**Elastic constant C12 and lattice parameter a for a set of crystals of the Cu3Au type**

For 6 crystals of the Cu3Au type, the table gives elastic constant C12 and lattice parameter a. The values come from PET-OMat-S calculations that I run in UPET. The mean atomic mass is taken from the formula, not from the calculations.

<table>
<tr><th>crystal</th><th>C12 (GPa)</th><th>mean atomic mass (u)</th><th>a (Å)</th></tr>
<tr><td>Ni3Sn</td><td>126.37</td><td>73.70</td><td>3.72</td></tr>
<tr><td>GaAu3</td><td>110.18</td><td>165.16</td><td>4.14</td></tr>
<tr><td>CoPt3</td><td>177.19</td><td>161.04</td><td>3.88</td></tr>
<tr><td>Ta3Cu</td><td>178.53</td><td>151.60</td><td>4.07</td></tr>
<tr><td>ZnAu3</td><td>119.66</td><td>164.07</td><td>4.10</td></tr>
<tr><td>V3Pd</td><td>179.96</td><td>64.81</td><td>3.83</td></tr>
</table>

V3Pd has the highest elastic constant C12 in the table, 179.96 GPa, and GaAu3 the lowest, 110.18 GPa. On the whole, the mean atomic mass falls as the elastic constant C12 rises: where the elastic constant C12 is higher, the mean atomic mass tends to be lower. CoPt3 and Ni3Sn go against this: CoPt3 has the higher elastic constant C12 (177.19 GPa against 126.37 GPa), yet its mean atomic mass is higher, 161.04 u against 73.70 u. Ta3Cu and V3Pd have nearly the same elastic constant C12, 178.53 GPa and 179.96 GPa, but their mean atomic mass differs clearly: 151.60 u against 64.81 u.